In the table below are the Young's modulus and maximum zone-centre phonon frequency without LO shift of 6 crystals that contain lanthanum. These values were not taken from elsewhere but calculated by us with AM05 in SIESTA.

| crystal | structure | Young's modulus (GPa) | max. phonon at Γ, no LO shift (cm⁻¹) |
|---|---|---|---|
| NaCaLaBr6 | P312 | 23.35 | 171.72 |
| SrLa | WC type | 26.69 | 114.18 |
| SrLa | R-3m | 27.34 | 111.95 |
| NaCaLaCl6 | P312 | 28.35 | 260.26 |
| KLaBrN | R3m | 55.21 | 368.18 |
| LiLaCdSb2 | Pmmm | 69.68 | 382.48 |

Of all the entries, LiLaCdSb2 shows the highest maximum zone-centre phonon frequency without LO shift, namely 382.48 cm⁻¹, and SrLa (R-3m) the lowest, namely 111.95 cm⁻¹. In most cases, the crystals whose maximum zone-centre phonon frequency without LO shift is higher are also those whose Young's modulus is higher. Against this trend, NaCaLaBr6 combines a higher maximum zone-centre phonon frequency without LO shift than SrLa (R-3m) (171.72 cm⁻¹ versus 111.95 cm⁻¹) with a Young's modulus that is lower (23.35 GPa versus 27.34 GPa).